# Results for crystals that contain cobalt: formation energy, density of states near the Fermi level and density

Calculations with PBE in VASP yield the formation energy, density of states near the Fermi level and density of 9 crystals that contain cobalt, which the table collects.

```
crystal     structure  formation energy (eV/atom)  DOS within 0.2 eV of the Fermi level (states/eV per atom)  density (g/cm³)
Al5Co4Ni         P4/m                      -0.607                                                        0.6              6.1
Al6CoNi2        P-3m1                      -0.398                                                        0.6              4.1
Co2Si        P6_3/mmc                      -0.379                                                        0.9              7.6
YCoGe5         P4/mmm                      -0.240                                                        0.6              6.7
TaNbCo6         P-6m2                      -0.209                                                        1.0             10.9
CoNiSi2As2        R3m                      -0.161                                                        0.5              6.0
CrCoB8           C2/m                      -0.135                                                        0.3              4.4
Fe3CoNi2       P4/mmm                      -0.024                                                        0.9              8.4
FeCo2Ni          P4mm                      -0.009                                                        0.8              8.7
```

On the whole, a higher density goes with a higher density of states near the Fermi level. The tendency does not hold for CoNiSi2As2 and Al6CoNi2. Although CoNiSi2As2 has a higher density (6.0 g/cm³, compared with 4.1 g/cm³), its density of states near the Fermi level is lower: 0.5 states/eV per atom against 0.6 states/eV per atom. The highest density in the table belongs to TaNbCo6, the lowest density to Al6CoNi2.